**Results for crystals of three elements: bulk modulus, volume per atom and maximum zone-centre phonon frequency without LO shift**

Calculations with PBEsol in VASP yield the bulk modulus, volume per atom and maximum zone-centre phonon frequency without LO shift of the 8 crystals of three elements in the table.

```
crystal            bulk modulus (GPa)  volume per atom (Å³)  max. phonon at Γ, no LO shift (cm⁻¹)
CoNiPd (I4mm)                   217.8                  11.9                                267.58
Ta2MoSi6 (C222)                 205.1                  14.0                                425.50
CdCo3O4 (Pm-3m)                 183.0                  10.3                                563.68
HfNbSi (Ima2)                   175.4                  16.9                                386.66
SrIrAs (P6_3/mmc)                90.0                  22.8                                249.32
Hg2TeSe (P3m1)                   45.4                  31.8                                161.00
NaMg4Sc (F-43m)                  34.4                  24.7                                353.78
Cs2NaBr3 (P-3m1)                 14.3                  38.9                                141.19
```

The bulk modulus ranges from 14.3 GPa for Cs2NaBr3 to 217.8 GPa for CoNiPd. A higher bulk modulus mostly goes with a smaller volume per atom. An exception is CoNiPd: its bulk modulus is higher than that of CdCo3O4 (217.8 GPa against 183.0 GPa), yet its volume per atom is larger (11.9 Å³ against 10.3 Å³).